Elastic constant C11, elastic constant C44 and volume per atom across a set of crystals of three elements

The following table summarises calculated elastic constant C11, elastic constant C44 and volume per atom for 12 crystals of three elements, obtained with PET-OMAD-S in UPET. Of the quantities in the table, the mean atomic mass is the one that follows from the formula rather than from a calculation.

```
crystal            mean atomic mass (u)  C11 (GPa)  C44 (GPa)  volume per atom (Å³)
ZrVN2 (R-3m)                      42.55      427.5        182                  10.1
Ga6PN5 (P31m)                     43.28      288.3         73                  12.6
YGa2N3 (I-4m2)                    45.06      260.5         13                  13.3
Ba2HgH6 (I4/mmm)                  53.48       70.2         26                  14.3
MgNi2Sn (Heusler)                 65.10      150.0         83                  14.1
Ga3BiN2 (I-4m2)                   74.36      173.2          5                  16.8
Al2CuPt (P-3m1)                   78.15       96.2         51                  15.9
Cd4HgS5 (P3m1)                    81.05       82.0         14                  24.9
CaAl2Te4 (P-42m)                  86.35       37.1          2                  35.7
GaInTe2 (P4/mmm)                 109.94       74.1         17                  26.9
Tl3I2Br (P4/mmm)                 157.81       38.3          7                  33.5
GaPt6Bi (P4/mmm)                 181.15      238.2         49                  16.0
```

Of the crystals listed, ZrVN2 has the highest elastic constant C11 (427.5 GPa), while the lowest elastic constant C11 belongs to CaAl2Te4 (37.1 GPa). On the whole, the elastic constant C11 runs against the volume per atom, with crystals of larger volume per atom mostly showing a lower elastic constant C11.

A counterexample is provided by Ga3BiN2, whose volume per atom of 16.8 Å³ is larger than the 14.3 Å³ of Ba2HgH6, while its elastic constant C11 of 173.2 GPa is higher than that of Ba2HgH6, which is 70.2 GPa. Another such case concerns GaPt6Bi and MgNi2Sn. Of the two, GaPt6Bi has the larger volume per atom, 16.0 Å³ as opposed to 14.1 Å³. Even so, its elastic constant C11 is higher, with 238.2 GPa for GaPt6Bi and 150.0 GPa for MgNi2Sn.